Films that contain silicon: work function and density of states near the Fermi level

We calculated the work function and density of states near the Fermi level of 14 films that contain silicon with PBE, using GPAW. The values are collected below.

<table>
<tr><th>crystal</th><th>crystal structure</th><th>film</th><th>work function (eV)</th><th>DOS within 0.2 eV of the Fermi level (states/eV per atom)</th></tr>
<tr><td>RuSi(110)</td><td>CsCl type</td><td>12.5 Å</td><td>4.90</td><td>0.31</td></tr>
<tr><td>Ni2SiGe(010)</td><td>–</td><td>12 Å, Ge at the surface</td><td>4.37</td><td>0.51</td></tr>
<tr><td>NiPtSi2(010)</td><td>Pmc2_1</td><td>11.7 Å</td><td>4.68</td><td>0.50</td></tr>
<tr><td>PdWSi(001)</td><td>Pnma</td><td>3.7 Å</td><td>4.36</td><td>0.61</td></tr>
<tr><td>NbPd2MoSi2(100)</td><td>Pmn2_1</td><td>5.6 Å</td><td>4.47</td><td>0.80</td></tr>
<tr><td>NiRuSiGe(001)</td><td>P2_1/m</td><td>12.9 Å</td><td>4.49</td><td>0.36</td></tr>
<tr><td>ZrCuSiAs(100)</td><td>P4/nmm</td><td>5.5 Å</td><td>4.56</td><td>0.65</td></tr>
<tr><td>NbV2Si6(001)</td><td>C222</td><td>19.4 Å</td><td>4.23</td><td>0.61</td></tr>
<tr><td>Ta3Si4Ge2(001)</td><td>C2</td><td>6.7 Å</td><td>4.21</td><td>0.81</td></tr>
<tr><td>Si3C(11-20)</td><td>P3m1</td><td>5.1 Å</td><td>5.12</td><td>0.49</td></tr>
<tr><td>NiPtSi(110)</td><td>half-Heusler</td><td>3.9 Å</td><td>5.12</td><td>0.57</td></tr>
<tr><td>VReSi4(100)</td><td>C2/m</td><td>7.7 Å</td><td>4.47</td><td>0.69</td></tr>
<tr><td>YCoIrSi2(100)</td><td>I-4m2</td><td>6.0 Å</td><td>4.27</td><td>0.72</td></tr>
<tr><td>HfTi2NbSi4(010)</td><td>–</td><td>10 Å, Nb at the surface</td><td>4.09</td><td>0.69</td></tr>
</table>

Sorting by work function roughly reverses the order by density of states near the Fermi level: a larger work function mostly goes with a lower density of states near the Fermi level. Compare NbPd2MoSi2(100) and NbV2Si6(001): the work function of NbPd2MoSi2(100) is larger (4.47 eV against 4.23 eV), while its density of states near the Fermi level of 0.80 states/eV per atom is higher than the 0.61 states/eV per atom of NbV2Si6(001). The 3 crystals that contain niobium have a mean work function of 4.26 eV, the others one of 4.60 eV.